This table contains 6 films with (001) faces and their electron affinity, ionisation energy and minimum direct gap, each calculated with PBE0@PBE in GPAW. The geometries used here had been relaxed with PBEsol.

| crystal | crystal structure | film | electron affinity (eV) | ionisation energy (eV) | minimum direct gap (eV) |
|---|---|---|---|---|---|
| SnO2(001) | – | 8 Å, Sn at the surface | 5.392 | 8.3 | 2.88 |
| CsBSe3(001) | P2_1/c | 8.9 Å | 2.152 | 5.6 | 3.48 |
| GeSnO4(001) | P-42_1m | 6.1 Å | 5.905 | 9.7 | 3.84 |
| AgCl(001) | rock salt | 21.8 Å | 3.677 | 6.9 | 4.64 |
| ZrHfO4(001) | P2_1 | 5.2 Å | 1.044 | 6.2 | 5.31 |
| TaAlO4(001) | C2/m | 18.5 Å | 2.076 | 8.5 | 6.58 |

At 6.58 eV, the minimum direct gap of TaAlO4(001) is the largest in the set. That of SnO2(001), 2.88 eV, is the smallest. Crystals with a larger electron affinity tend to have a smaller minimum direct gap. The tendency does not hold for GeSnO4(001) and SnO2(001). Although GeSnO4(001) has the larger electron affinity, 5.905 eV compared with 5.392 eV, its minimum direct gap of 3.84 eV is larger than the 2.88 eV of SnO2(001).